## Calculated formation energy, minimum optical phonon frequency and mean nearest-neighbour distance for crystals of space group P3m1

The table below lists formation energy, minimum optical phonon frequency and mean nearest-neighbour distance for 11 crystals of space group P3m1, calculated with PBE in VASP.

```
crystal,formation energy (eV/atom),min. optical phonon at Γ (cm⁻¹),mean nearest-neighbour distance (Å)
CaBe2CS,-0.54,175,2.03
SiSnC2,0.42,83,1.99
CdGePN,0.11,80,2.07
LiYTeO,-1.88,77,2.19
LiCuCl2,-1.14,55,2.36
AlGa2Sb2As,-0.21,44,2.59
SiSn3,0.13,36,2.71
CuAgCl2,-0.42,28,2.39
AlGaBi2,0.05,26,2.79
ZnSnTeSe,-0.33,26,2.67
HgPbSe2,-0.28,14,2.78
```

In most pairs of crystals, the one with the larger mean nearest-neighbour distance has the lower minimum optical phonon frequency. The tendency does not hold for CaBe2CS and SiSnC2. With mean nearest-neighbour distance values of 2.03 Å and 1.99 Å, the minimum optical phonon frequency of CaBe2CS is higher: 175 cm⁻¹ against 83 cm⁻¹. Minimum optical phonon frequency is highest for CaBe2CS (175 cm⁻¹) and lowest for HgPbSe2 (14 cm⁻¹).

Calculations like these say nothing about whether every crystal here can be made, and some are known only on paper.